Point defects in crystals that contain antimony: maximum shift of a host atom, outward shift of the neighbours and defect formation energy

Below are 9 point defects in crystals that contain antimony with their maximum shift of a host atom, outward shift of the neighbours and defect formation energy. All values come from PET-OMat-S calculations run in UPET.

```
crystal,crystal structure,defect,max. shift of a host atom (Å),mean outward shift of neighbours (Å),defect formation energy (eV)
Ga3SbS4,I4/mmm,"S-on-Ga antisite (site 1 of 2), cell of 32 atoms",0.34,0.17,1.25
GaIn2Sb2As,Pmn2_1,"In-on-Ga antisite, cell of 24 atoms",0.14,0.13,0.14
K3Sb,Fm-3m,"Sb vacancy, cell of 31 atoms",0.34,-0.04,1.22
Al3SbAs2,P3m1,"As-on-Sb antisite (site 2 of 2), cell of 36 atoms",0.16,-0.15,-0.85
GaInSb2,P3m1,"Sb-on-In antisite, cell of 36 atoms",0.14,0.09,1.14
In4Sb3As,P-43m,"Sb vacancy, cell of 31 atoms",0.29,-0.28,1.99
SrCu2Sb2,P4/nmm,"Cu vacancy (4-fold site), cell of 29 atoms",0.07,-0.01,0.13
In4SbAs3,Cm,"In vacancy (site 5 of 6), cell of 31 atoms",0.57,-0.36,2.50
AlSb,I-4m2,"Sb vacancy, +1.6% biaxial strain in the (001) plane, cell of 53 atoms",0.23,-0.23,3.12
```

The largest maximum shift of a host atom in the table belongs to the In vacancy in In4SbAs3 (0.57 Å), the smallest to the Cu vacancy in SrCu2Sb2 (0.07 Å). Crystals with a larger maximum shift of a host atom mostly have a higher defect formation energy as well. The S-on-Ga antisite in Ga3SbS4 and the Sb vacancy in AlSb break the pattern. The S-on-Ga antisite in Ga3SbS4 has the larger maximum shift of a host atom, 0.34 Å to 0.23 Å, but its defect formation energy is lower, 1.25 eV to 3.12 eV. The defects are neutral, and their energies are for atoms exchanged with the pure elements.